Crystals that contain tellurium: band gaps

We calculated the band gaps for 17 crystals that contain tellurium, using RPBE in GPAW, and collected the results in the table that follows. The crystal structures were relaxed beforehand with PBEsol, and these calculations start from those structures. The mean atomic mass isn't a result of the calculations. It follows directly from the formula.

```
crystal	structure	mean atomic mass (u)	band gap (eV)
Mg2TeS	P3m1	52	1.66
Cd3TeO6	P2_1/c	56	0.69
MgZnTe2	P-4m2	86	1.77
TlFeNiTeS	C222_1	96	0.00
ZnTe	P6_422	96	0.63
ZnTe	P6_3mc	96	1.48
SbAsTe2S	Cm	97	0.27
MgCdTe2	R3m	98	1.53
Zn4BeCdHg2Te4Se4	Fmm2	101	0.60
MnCu2SnTe4	I-42m	101	0.00
Sr2TiMoTe6	P-3m1	108	0.00
NiSbTe4	P2/m	115	0.00
CdTe	P6_422	120	0.29
AgSbTe2	R-3m	121	0.00
BiSb3Te4Se2	Cm	124	0.19
ZnCdHg4Te6	Cm	145	0.00
AuBiTe2	P3m1	165	0.00
```

Of the crystals here, 3 contain magnesium. Their mean band gap is 1.65 eV, against 0.30 eV for the others. Looking across the table, a larger band gap tends to come with a lower mean atomic mass. Compare CdTe with TlFeNiTeS. The band gap is larger for CdTe (0.29 eV against 0.00 eV), but the mean atomic mass of CdTe is higher (120 u against 96 u).